Listed here are band gaps for 7 crystals of space group Amm2. They were obtained from calculations with FLEUR at the revPBE level. Structures were taken from a prior relaxation with PBE. Mean atomic masses in the table are derived from the formulae, not from the calculations.

| crystal | mean atomic mass (u) | band gap (eV) |
|---|---|---|
| K4Ag2BiSb | 88 | 1.06 |
| BaTiO3 | 47 | 2.40 |
| Mg2Cd2Te3Se | 92 | 1.25 |
| KLaHf2O6 | 63 | 3.61 |
| ScInN2 | 47 | 0.90 |
| Sr2ZrSnO6 | 48 | 2.42 |
| Ni4Pt2Si3 | 79 | 0.00 |

The mean atomic mass and the band gap show no consistent trend with respect to each other here. KLaHf2O6 has the largest band gap in this set (3.61 eV). The smallest value is that of Ni4Pt2Si3 (0.00 eV).